## Longitudinal speed of sound, Debye temperature and density across crystals that contain phosphorus

Let's start with the table. It has 14 crystals that contain phosphorus, and the longitudinal speed of sound, Debye temperature and density for each come from calculations with PET-OMAD-S in UPET.

| crystal | structure | longitudinal speed of sound (km/s) | elastic Debye temperature (K) | density (g/cm³) |
|---|---|---|---|---|
| AlGa3As2P2 | Pm | 5.384 | 364 | 4.3 |
| Al3GaSb3P | Amm2 | 4.684 | 286 | 4.3 |
| In3SbP2 | P3m1 | 4.074 | 236 | 5.2 |
| Al3As2P | Cm | 6.098 | 400 | 3.3 |
| In2CdSnAs3P | P1 | 4.046 | 240 | 5.4 |
| Sn4As3P | Pm-3m | 4.199 | 262 | 6.7 |
| Al7InAs3P5 | Cm | 6.202 | 404 | 3.2 |
| Nb2SbPS2 | Cm | 5.003 | 356 | 6.0 |
| In2BSb2P | I-4m2 | 4.182 | 248 | 5.6 |
| Zn2GeSnP4 | I-4 | 5.419 | 366 | 4.4 |
| AlGa4As3P2 | Cm | 5.222 | 351 | 4.5 |
| Al4Sb2AsP | Pmm2 | 5.254 | 332 | 3.8 |
| BaSrFe4P4 | Cmmm | 5.419 | 412 | 5.7 |
| Zn2P3C2N | Cc | 4.212 | 272 | 2.7 |

For longitudinal speed of sound, the two ends are Al7InAs3P5 at 6.202 km/s and In2CdSnAs3P at 4.046 km/s. Now compare longitudinal speed of sound with Debye temperature: crystals with a higher longitudinal speed of sound mostly have a higher Debye temperature too. Not every crystal fits, though. Al4Sb2AsP has a longitudinal speed of sound of 5.254 km/s against 5.003 km/s for Nb2SbPS2, but its Debye temperature, at 332 K, is lower than the 356 K of Nb2SbPS2. Take the 6 crystals that contain aluminium. Their mean longitudinal speed of sound is 5.474 km/s. For the remaining crystals it's 4.569 km/s.